Calculated mean nearest-neighbour distance and surface energy of films with (10-10) faces

This entry collects mean nearest-neighbour distance and surface energy for 12 films with (10-10) faces. The values come from SevenNet-l3i5 calculations carried out in SevenNet 0.13.0.

```
crystal         crystal structure    film  mean nearest-neighbour distance (Å)  surface energy (J/m²)
HfW5N6(10-10)               P-31m   8.6 Å                               2.1137                   2.03
Ce2ZrO6(10-10)              P-3m1   6.6 Å                               2.1267                   1.03
CoNiSi4(10-10)               R-3m   6.5 Å                               2.2747                   1.56
Ni2Ge3(10-10)               P-3m1   3.5 Å                               2.2977                   0.97
NbFe2(10-10)             P6_3/mmc   4.1 Å                               2.3910                   1.98
FeGe(10-10)                P6/mmm   7.1 Å                               2.4304                   1.05
Cu(10-10)                     hcp   8.7 Å                               2.5158                   1.45
CdS(10-10)              NiAs type   9.9 Å                               2.7064                   0.36
LaInPd2(10-10)           P6_3/mmc   4.0 Å                               2.7708                   1.09
AuSn(10-10)             NiAs type  15.0 Å                               2.8632                   0.33
InSb(10-10)              wurtzite   4.1 Å                               2.8672                   0.26
Lu(10-10)                     hcp   9.1 Å                               3.3967                   0.73
```

As a rule, though not always, a larger mean nearest-neighbour distance comes with a lower surface energy. Compare NbFe2(10-10) and Ce2ZrO6(10-10): the mean nearest-neighbour distance is larger for NbFe2(10-10) (2.3910 Å as opposed to 2.1267 Å), yet the surface energy of NbFe2(10-10) is higher, at 1.98 J/m² against 1.03 J/m². The same departure is seen for Cu(10-10) relative to Ni2Ge3(10-10), where Cu(10-10) has the larger mean nearest-neighbour distance (2.5158 Å against 2.2977 Å) and yet a surface energy that is higher (1.45 J/m² versus 0.97 J/m²).